Each row gives the calculated density of states near the Fermi level and work function of one of 9 films with (10-10) faces (HSE06, the unnamed code). Before these calculations, the structures were relaxed using r2SCAN.

| crystal | crystal structure | film | DOS within 0.2 eV of the Fermi level (states/eV per atom) | work function (eV) |
|---|---|---|---|---|
| WB3(10-10) | R-3m | 7.5 Å | 0.22 | 5.58 |
| AuPd2Te6(10-10) | P-31m | 12.3 Å | 0.39 | 5.01 |
| Ta6Nb(10-10) | R-3 | 10.6 Å | 0.92 | 4.42 |
| Cr2N(10-10) | P-31m | 16.3 Å | 0.48 | 4.34 |
| Ni2Cu7(10-10) | P-31m | 11.2 Å | 0.40 | 4.33 |
| Ti3In3Ir2(10-10) | P-62m | 12.6 Å | 0.40 | 4.21 |
| HfGaNi(10-10) | P-62m | 5.9 Å | 0.66 | 4.10 |
| Zn5Au(10-10) | P-62m | 16.5 Å | 0.17 | 3.70 |
| YGaPt2(10-10) | P6_3/mmc | 11.3 Å | 0.38 | 3.65 |

The work function does not follow the density of states near the Fermi level in any clear way here. The density of states near the Fermi level is highest for Ta6Nb(10-10), at 0.92 states/eV per atom, and lowest for Zn5Au(10-10), at 0.17 states/eV per atom.